# Calculated transverse speed of sound and mean nearest-neighbour distance of crystals of space group P6_3mc

For 6 crystals of space group P6_3mc, the transverse speed of sound and mean nearest-neighbour distance were calculated with PET-MAD-S 1.6+D3(BJ) using UPET, and the results are given in the table.

| crystal | transverse speed of sound (km/s) | mean nearest-neighbour distance (Å) |
|---|---|---|
| CaAlBiO | 2.5 | 2.1599 |
| CaAlSbO | 3.0 | 2.1357 |
| CaAlAsO | 3.6 | 2.0695 |
| CaAlPO | 4.3 | 2.0454 |
| Al3GaPN3 | 4.9 | 1.9644 |
| GeC | 5.0 | 1.9706 |

Values of the mean nearest-neighbour distance range from 1.9644 Å for Al3GaPN3 to 2.1599 Å for CaAlBiO. Crystals with a larger mean nearest-neighbour distance tend to have a lower transverse speed of sound.

An exception to this tendency is provided by GeC and Al3GaPN3: GeC has the larger mean nearest-neighbour distance of the two (1.9706 Å against 1.9644 Å), yet its transverse speed of sound (5.0 km/s) is higher than that of Al3GaPN3 (4.9 km/s). In the sequence CaAlPO 2.0454 Å, CaAlAsO 2.0695 Å, CaAlSbO 2.1357 Å, CaAlBiO 2.1599 Å, only one element changes, moving down its group, and the mean nearest-neighbour distance increases throughout. Calculations of this kind do not show whether all of these crystals can be made, and some of them exist only on paper.